Computed values of volume per atom, band gap and effective electron mass for crystals that contain lutetium

For 11 crystals that contain lutetium, the volume per atom, band gap and effective electron mass were computed at the r2SCAN level with VASP. The results are collected in the table.

| crystal | structure | volume per atom (Å³) | band gap (eV) | electron mass (mₑ) |
|---|---|---|---|---|
| LuYAl2O6 | I-42m | 9.927 | 4.3 | 0.664 |
| Lu2ScAlO6 | I4/m | 10.959 | 4.2 | 0.895 |
| LuHf2TaO8 | I-4 | 11.333 | 4.3 | 1.888 |
| Lu2AlGaO6 | Cm | 11.743 | 3.8 | 0.375 |
| LuScIn2N4 | Cm | 12.601 | 1.7 | 0.176 |
| LuYSi2O7 | C2 | 12.815 | 5.4 | 0.514 |
| LaLuIn2O6 | I-42m | 13.478 | 2.9 | 0.338 |
| LuMg2TaO6 | P4/mmm | 13.505 | 0.5 | 0.270 |
| LaLu2YO6 | Pm | 13.923 | 4.1 | 0.653 |
| LuScAl2S6 | P2_1/c | 20.066 | 1.2 | 1.339 |
| LuAgSe2 | P2_12_12_1 | 23.950 | 1.6 | 0.694 |

The largest band gap in the table is found for LuYSi2O7 (5.4 eV), the smallest for LuMg2TaO6 (0.5 eV). Crystals with a larger volume per atom tend to have a smaller band gap. Against this trend, the band gap of LuYSi2O7 (5.4 eV) is larger than that of Lu2ScAlO6 (4.2 eV), even though the volume per atom of LuYSi2O7 (12.815 Å³) is larger than that of Lu2ScAlO6 (10.959 Å³). Also inconsistent with the tendency are the values for LaLu2YO6 and LuScIn2N4. The band gap of LaLu2YO6 is larger (4.1 eV against 1.7 eV), even though LaLu2YO6 has the larger volume per atom (13.923 Å³ against 12.601 Å³). The band gap is 2.9 eV for LaLuIn2O6 and 0.5 eV for LuMg2TaO6, a clear difference, even though the volume per atom is almost the same (13.478 Å³ and 13.505 Å³). For the 8 crystals that contain oxygen, the band gap averages 3.7 eV, whereas the remaining crystals average 1.5 eV.